# Crystals that contain indium, band gaps

Table of band gaps, calculated with PBE0 in VASP, covering 13 crystals that contain indium. Geometries: taken from a prior relaxation with PBEsol. The mean atomic mass is not a calculated result but follows from the formula. Caution: some of these crystals exist only on paper, and the calculations cannot tell which of them can be made.

```json
[
  {"crystal": "GaInSb2 (P-4m2)", "band gap (eV)": 1.1, "mean atomic mass (u)": 107.0},
  {"crystal": "ScZnInO4 (R3m)", "band gap (eV)": 4.2, "mean atomic mass (u)": 41.3},
  {"crystal": "Al4GaIn5As6P4 (Pm)", "band gap (eV)": 2.1, "mean atomic mass (u)": 66.3},
  {"crystal": "Sr2InPO6 (Fm-3m)", "band gap (eV)": 4.0, "mean atomic mass (u)": 41.7},
  {"crystal": "Al3InSb3As (Pm)", "band gap (eV)": 1.6, "mean atomic mass (u)": 79.5},
  {"crystal": "AlInAsP (R3m)", "band gap (eV)": 2.2, "mean atomic mass (u)": 61.9},
  {"crystal": "YSc2InO6 (R3)", "band gap (eV)": 6.3, "mean atomic mass (u)": 39.0},
  {"crystal": "AlGa3In2P6 (P3m1)", "band gap (eV)": 2.2, "mean atomic mass (u)": 54.3},
  {"crystal": "InAs (wurtzite)", "band gap (eV)": 1.1, "mean atomic mass (u)": 94.9},
  {"crystal": "Ga3InAs4 (P-4m2)", "band gap (eV)": 1.7, "mean atomic mass (u)": 78.0},
  {"crystal": "GaInSb2 (P3m1)", "band gap (eV)": 0.7, "mean atomic mass (u)": 107.0},
  {"crystal": "Al5InAs6 (P3m1)", "band gap (eV)": 2.3, "mean atomic mass (u)": 58.3},
  {"crystal": "Sc3InN4 (P4/mmm)", "band gap (eV)": 2.0, "mean atomic mass (u)": 38.2}
]
```

- In crystals whose band gap is larger, the mean atomic mass is mostly lower.
- Al5InAs6 goes against this: its band gap is larger than that of Sc3InN4 (2.3 eV against 2.0 eV), yet its mean atomic mass of 58.3 u is higher than the 38.2 u of Sc3InN4.
- Averaged over the 3 crystals that contain oxygen, the band gap is 4.8 eV. The remaining crystals average 1.7 eV.